**Calculated longitudinal speed of sound, bulk modulus and volume per atom of crystals that contain germanium**

Values of longitudinal speed of sound, bulk modulus and volume per atom are given for 9 crystals that contain germanium. All were obtained from PET-MAD-S 1.6 calculations performed with UPET.

```
crystal        structure  longitudinal speed of sound (km/s)  bulk modulus (GPa)  volume per atom (Å³)
W2MoSi5Ge             Cm                               6.702               192.0                13.592
Ti4PdPt3Ge4        P-43m                               4.937               143.6                17.474
Si21GeSn2           Cmm2                               6.810                75.5                22.549
SiGe         zinc blende                               6.013                78.0                21.412
VMoGe4              Cmmm                               6.317               150.0                14.657
TaNbGe4             F222                               5.285               135.7                16.059
ZnGeAs2            I-42d                               4.700                64.8                22.593
HgGeTe2             R-3m                               2.957                49.1                27.563
Ta2NbGe6            C222                               5.350               139.8                15.999
```

Where the bulk modulus is higher, the volume per atom is mostly smaller. Although Ti4PdPt3Ge4 has a higher bulk modulus than TaNbGe4 (143.6 GPa and 135.7 GPa), its volume per atom of 17.474 Å³ is larger than the 16.059 Å³ of TaNbGe4. The highest and lowest values of the bulk modulus are those of W2MoSi5Ge (192.0 GPa) and HgGeTe2 (49.1 GPa).